Crystals of three elements: density, mean nearest-neighbour distance and maximum zone-centre phonon frequency without LO shift

Here we compare density, mean nearest-neighbour distance and maximum zone-centre phonon frequency without LO shift for 13 crystals of three elements. The values come from calculations with LDA, run in VASP.

| crystal | structure | density (g/cm³) | mean nearest-neighbour distance (Å) | max. phonon at Γ, no LO shift (cm⁻¹) |
|---|---|---|---|---|
| Mg2SeS | P3m1 | 2.807 | 2.46 | 340.40 |
| Mg3TeS2 | P3m1 | 2.919 | 2.48 | 379.43 |
| NaCdCl3 | cubic perovskite | 3.092 | 2.74 | 289.42 |
| LiAgS | Cmcm | 4.761 | 2.37 | 419.50 |
| B2AsN | P-4m2 | 4.952 | 1.76 | 849.71 |
| MgSnN2 | R3m | 5.176 | 2.03 | 677.76 |
| Y3C2Br | P-3m1 | 5.551 | 2.52 | 548.15 |
| ZrHfS4 | Pmmn | 5.657 | 2.51 | 380.89 |
| B6Sb5N | P3m1 | 5.978 | 2.09 | 970.73 |
| MoSnO4 | Cmmm | 6.658 | 2.01 | 701.21 |
| TaSN | P2_1/c | 9.611 | 2.19 | 751.40 |
| CoOsSb4 | P2/m | 10.119 | 2.52 | 259.56 |
| Ta2VN3 | P-6 | 12.174 | 2.04 | 714.58 |

At the top of the range is B6Sb5N, with the highest maximum zone-centre phonon frequency without LO shift: 970.73 cm⁻¹. At the bottom is CoOsSb4, with 259.56 cm⁻¹. There is a tendency here. Crystals with a larger mean nearest-neighbour distance mostly show a lower maximum zone-centre phonon frequency without LO shift.

Y3C2Br goes against this. Its mean nearest-neighbour distance is larger than that of Mg2SeS, 2.52 Å against 2.46 Å. Yet its maximum zone-centre phonon frequency without LO shift is higher: 548.15 cm⁻¹ against 340.40 cm⁻¹. The same happens with B6Sb5N and MoSnO4. Here B6Sb5N has a larger mean nearest-neighbour distance (2.09 Å, compared with 2.01 Å for MoSnO4). Its maximum zone-centre phonon frequency without LO shift, however, is higher. The values are 970.73 cm⁻¹ for B6Sb5N and 701.21 cm⁻¹ for MoSnO4. Of the crystals listed, 5 contain nitrogen. On average their maximum zone-centre phonon frequency without LO shift is 792.84 cm⁻¹, against 414.82 cm⁻¹ for the rest. Expect slightly too high densities here. LDA usually gives volumes a little smaller than measured.